# Crystals of two elements: calculated mean nearest-neighbour distance, density and formation energy

Using LDA within VASP, we calculated the mean nearest-neighbour distance, density and formation energy of 10 crystals of two elements. The results are collected in the table.

```
crystal  structure  mean nearest-neighbour distance (Å)  density (g/cm³)  formation energy (eV/atom)
Ru8W        I4/mmm                                 2.64           13.676                        0.10
In7Pt3       Im-3m                                 2.76           11.194                       -0.46
LaZn5       P6/mmm                                 2.66            7.660                       -0.31
PtMo          Pmma                                 2.71           16.436                       -0.37
NbSi2       P6_422                                 2.57            5.769                       -0.64
AlMo       WC type                                 2.73            6.819                       -0.08
SnO2        P6_222                                 1.92            3.759                       -1.48
SiS2      P4_2/nmc                                 2.14            2.578                       -0.70
GeO2      fluorite                                 2.05            6.543                       -1.43
WSe3        P4/mbm                                 2.29            5.418                        0.17
```

With some exceptions, the crystals with a larger mean nearest-neighbour distance also show a higher density. One departure from the trend concerns AlMo and Ru8W: the mean nearest-neighbour distance of AlMo is larger (2.73 Å versus 2.64 Å), yet its density (6.819 g/cm³) is lower than that of Ru8W (13.676 g/cm³). The density ranges from 2.578 g/cm³ for SiS2 to 16.436 g/cm³ for PtMo.